In this example we computed the degree of spin polarisation near the Fermi level and density of states near the Fermi level of 12 crystals of two elements. Every calculation used revPBE and was run in FLEUR MaX-R8.1. All structures had been relaxed with PBE before we ran the calculations described here.

<table>
<tr><th>crystal</th><th>structure</th><th>degree of spin polarisation (%)</th><th>DOS within 0.2 eV of the Fermi level (states/eV per atom)</th></tr>
<tr><td>NdPt5</td><td>P6/mmm</td><td>78.9</td><td>3.4</td></tr>
<tr><td>NiPd</td><td>R-3m</td><td>78.3</td><td>1.6</td></tr>
<tr><td>Co5Ru</td><td>P2/m</td><td>46.9</td><td>1.3</td></tr>
<tr><td>Fe3Co</td><td>Cu3Au type</td><td>71.3</td><td>1.3</td></tr>
<tr><td>FeIr3</td><td>Cu3Au type</td><td>34.1</td><td>1.2</td></tr>
<tr><td>TiSi2</td><td>fluorite</td><td>9.7</td><td>1.1</td></tr>
<tr><td>Co5Ru3</td><td>P-6m2</td><td>44.5</td><td>1.1</td></tr>
<tr><td>Co5Pd3</td><td>P-6m2</td><td>57.1</td><td>1.1</td></tr>
<tr><td>MnSi2</td><td>fluorite</td><td>33.1</td><td>0.7</td></tr>
<tr><td>MnSn2</td><td>I4/mcm</td><td>18.6</td><td>0.6</td></tr>
<tr><td>MnGe2</td><td>I4/mcm</td><td>14.9</td><td>0.5</td></tr>
<tr><td>MnGa</td><td>P4/mmm</td><td>28.0</td><td>0.5</td></tr>
</table>

- As a rule, a higher degree of spin polarisation near the Fermi level went along with a higher density of states near the Fermi level in this table. The rule was a tendency, and it had exceptions.
- The trend breaks for MnGa and TiSi2. Although the degree of spin polarisation near the Fermi level of MnGa is higher (28.0 %, compared with 9.7 % for TiSi2), the density of states near the Fermi level of MnGa is lower (0.5 states/eV per atom, compared with 1.1 states/eV per atom).
- Averaged over the 4 crystals that contain manganese, the degree of spin polarisation near the Fermi level was 23.7 %. Averaged over the others, it was 52.6 %.